### Point defects in crystals that contain phosphorus: distance to the site's neighbours and change in volume per atom

The following table covers 13 point defects in crystals that contain phosphorus. The distance to the site's neighbours and change in volume per atom given there were calculated in the chgnet package with CHGNet 0.3.0+D3(BJ).

| crystal | crystal structure | defect | mean distance to neighbours (Å) | change in volume (%) |
|---|---|---|---|---|
| GaAlP2 | Cm | 25% Ni, +0.8% biaxial strain in the (001) plane | 2.20 | -2.98 |
| Zn3P2 | P4_2/nmc | C-doped, cell of 40 atoms | 2.13 | -2.51 |
| Al2Ga4As3P3 | Cm | C-doped, cell of 36 atoms | 2.01 | -2.35 |
| GaBPN | P-6m2 | C-doped, cell of 36 atoms | 1.89 | -1.33 |
| CaCdPCl | Pmm2 | 25% S | 2.63 | -0.43 |
| GaIn2P3 | Imm2 | Mg-doped, cell of 30 atoms | 2.48 | -0.30 |
| Ga8As7P | Pm | 12.5% Ge | 2.47 | 0.64 |
| AlInAsP | P3m1 | Mg-doped, cell of 36 atoms | 2.53 | 0.94 |
| Al3AsP2 | P3m1 | Sn-doped, cell of 54 atoms | 2.62 | 1.04 |
| In4AsP3 | P-43m | Sn-doped, cell of 32 atoms | 2.77 | 1.10 |
| In2AsP | P-4m2 | Te-doped, cell of 32 atoms | 2.89 | 2.27 |
| RuPSe | P2_1/c | 25% Te | 2.52 | 5.71 |
| Al5GaP2N4 | P31m | 20% Pb | 2.65 | 10.82 |

There is a general tendency for the distance to the site's neighbours to be larger where the change in volume per atom is larger. This does not hold for C-doped GaBPN and GaAlP2 with 25% Ni. The change in volume per atom of C-doped GaBPN is larger, at -1.33 % against -2.98 %, but its distance to the site's neighbours is smaller, at 1.89 Å against 2.20 Å. The largest distance to the site's neighbours belongs to Te-doped In2AsP (2.89 Å), and the smallest distance to the site's neighbours to C-doped GaBPN (1.89 Å).